**The volume per atom and formation energy of crystals that contain zinc**

None of the numbers below were measured. The volume per atom and formation energy of these 13 crystals that contain zinc were calculated with PW91 in SIESTA.

| crystal | structure | volume per atom (Å³) | formation energy (eV/atom) |
|---|---|---|---|
| ZnCdTe2 | R3m | 33.47 | −0.366 |
| ZnGa2Se4 | I-4 | 24.92 | −0.683 |
| Sr3Zn6Sb2As4 | C2/m | 24.67 | −0.608 |
| Sr3Zn6SbAs5 | P31m | 23.89 | −0.648 |
| BaZn2P2 | I4/mmm | 21.22 | −0.764 |
| ZnNiS2 | C2/m | 16.66 | −0.388 |
| TiZn | R-3m | 15.82 | −0.042 |
| ZnHgSe2O8 | Pm | 13.50 | −0.637 |
| ZnAlTlO4 | R3m | 12.32 | −1.826 |
| ZnO | wurtzite | 12.23 | −1.510 |
| ScZnAlO4 | R3m | 11.12 | −2.948 |
| MgZnGa4O8 | F-43m | 10.90 | −2.002 |
| MgZnO2 | R-3m | 9.92 | −2.163 |

There is a clear tendency here for a larger volume per atom to come with a higher formation energy. Compare ZnGa2Se4 with TiZn. ZnGa2Se4 has a larger volume per atom, 24.92 Å³ against 15.82 Å³, and still its formation energy, at −0.683 eV/atom, is lower than that of TiZn, at −0.042 eV/atom.